Below are the calculated volume per atom, effective electron mass and band gap of 11 crystals that contain hydrogen. All values were obtained with r2SCAN+D3(BJ) in VASP 6.6.1.

| crystal | volume per atom (Å³) | electron mass (mₑ) | band gap (eV) |
|---|---|---|---|
| H2S (P4_2nm) | 14.251 | 0.7 | 5.1 |
| Ge2H2O3 (R-3) | 12.945 | 0.9 | 4.9 |
| H2SeO3 (P1) | 10.614 | 1.2 | 4.8 |
| As2PH5O10 (P-1) | 9.428 | 0.6 | 4.5 |
| K2SrH2Br2 (P4/mmm) | 31.777 | 0.7 | 3.4 |
| ZnH2O2 (P-3m1) | 7.881 | 0.4 | 3.2 |
| CsK3H4 (Pm-3m) | 25.142 | 0.5 | 2.9 |
| MnH4S2Cl2 (C2/m) | 16.386 | 1.2 | 2.5 |
| CuGeH12N2O6 (P-1) | 6.938 | 3.3 | 1.6 |
| PdH12C12N2Cl4 (P-1) | 11.263 | 1.0 | 1.3 |
| SrCaH4 (P4/mmm) | 14.733 | 0.5 | 0.6 |

The volume per atom and the effective electron mass show no clear relation in this table. Averaged over the 5 crystals that contain oxygen, the volume per atom is 9.561 Å³, against 18.925 Å³ for the rest. Of the crystals listed, K2SrH2Br2 has the largest volume per atom (31.777 Å³) and CuGeH12N2O6 the smallest volume per atom (6.938 Å³).